Calculated elastic constant C12, Debye temperature, effective hole mass and elastic constant C11 of crystals that contain magnesium

Calculations with PBEsol in the unnamed code gave the elastic constant C12, Debye temperature, effective hole mass and elastic constant C11 of 10 crystals that contain magnesium, which are collected in this table.

| crystal | structure | C12 (GPa) | elastic Debye temperature (K) | hole mass (mₑ) | C11 (GPa) |
|---|---|---|---|---|---|
| MgHgS2 | P3m1 | 51.4 | 209 | 0.30 | 82.60 |
| CaMg2Bi2 | P-3m1 | 26.1 | 219 | 0.09 | 72.10 |
| Mg3Zn2CdSe6 | P31m | 43.7 | 230 | 0.33 | 78.85 |
| Mg2ZnCdS4 | P3m1 | 50.4 | 289 | 0.57 | 89.15 |
| MgSiAs2 | I-42d | 45.3 | 319 | 0.22 | 99.40 |
| MgZn4S5 | I-4m2 | 35.5 | 347 | 0.44 | 124.35 |
| Mg2ZrO4 | I-42d | 57.2 | 387 | 1.72 | 89.99 |
| LiMg4B3N6 | Im-3m | 43.7 | 702 | 1.16 | 235.41 |
| Mg4TiSiO8 | F-43m | 112.9 | 783 | 2.18 | 276.17 |
| MgGeN2 | R-3m | 113.6 | 820 | 0.70 | 454.14 |

Where the effective hole mass was larger, the Debye temperature was usually higher too. Mg3Zn2CdSe6 and MgSiAs2 went against this. With an effective hole mass of 0.33 mₑ, Mg3Zn2CdSe6 exceeded MgSiAs2, at 0.22 mₑ, yet the Debye temperature of Mg3Zn2CdSe6 was 230 K and thus lower than the 319 K of MgSiAs2. Of the crystals in the table, Mg4TiSiO8 had the largest effective hole mass, at 2.18 mₑ, and CaMg2Bi2 the smallest, at 0.09 mₑ.